**Calculated change in volume per atom, distance to the site's neighbours and density of states near the Fermi level of point defects in crystals that contain silver**

Calculations with PBE in VASP gave the change in volume per atom, distance to the site's neighbours and density of states near the Fermi level of the 17 point defects in crystals that contain silver in this table.

| crystal | crystal structure | defect | change in volume (%) | mean distance to neighbours (Å) | DOS within 0.4 eV of the Fermi level (states/eV per atom) |
|---|---|---|---|---|---|
| Al5Cu2Ag5 | P3m1 | 20% Pb | 9.89 | 3.400 | 0.4 |
| Zr5AgSb3 | P6_3/mcm | 5% Hf | -0.12 | 3.242 | 0.7 |
| InAg | WC type | Cu-doped, cell of 36 atoms | 0.98 | 3.130 | 0.3 |
| Mg6InAg | P4/mmm | Au-doped, cell of 32 atoms | -1.48 | 3.096 | 0.4 |
| MgAgSb | P4/nmm | Se-doped, cell of 24 atoms | 0.33 | 3.068 | 0.3 |
| InAg6Sn | P4/mmm | As-doped, cell of 32 atoms | -0.82 | 2.980 | 0.3 |
| Ag5Hg | P3m1 | 2.5% Au | -0.05 | 2.959 | 0.2 |
| Al2CuAg | Pmm2 | 25% In | 4.74 | 2.948 | 0.3 |
| Li2AgP | P6_3/mmc | 6.25% Cd | 1.68 | 2.946 | 0.1 |
| Ag | fcc | 6.25% Au | 0.14 | 2.934 | 0.3 |
| Mg2CuAgAs2 | P-4m2 | Pb-doped, cell of 24 atoms | 2.88 | 2.917 | 0.2 |
| Lu2AgIrBi2 | R3m | Ru-doped, cell of 24 atoms | -0.11 | 2.839 | 0.2 |
| Ta2Al5Ag | P4/mmm | Cu-doped, cell of 32 atoms | -1.19 | 2.802 | 0.5 |
| AgPt3 | Cu3Au type | Mn-doped, cell of 32 atoms | -0.61 | 2.781 | 0.9 |
| Mg2Zn2AgAu | P-6m2 | Cd-doped, cell of 36 atoms | 1.31 | 2.752 | 0.3 |
| MgAlAg2 | Heusler | Pd-doped, cell of 32 atoms | -0.73 | 2.748 | 0.2 |
| In6Ni5Ag | Pmmm | 8.33% Cd | 0.06 | 2.733 | 0.5 |

Here the change in volume per atom does not follow the distance to the site's neighbours in any clear pattern. The distance to the site's neighbours ranges from 2.733 Å for In6Ni5Ag with 8.33% Cd to 3.400 Å for Al5Cu2Ag5 with 20% Pb. With almost equal distance to the site's neighbours, 2.948 Å for Al2CuAg with 25% In and 2.934 Å for Ag with 6.25% Au, the two still differ clearly in change in volume per atom, 4.74 % against 0.14 %.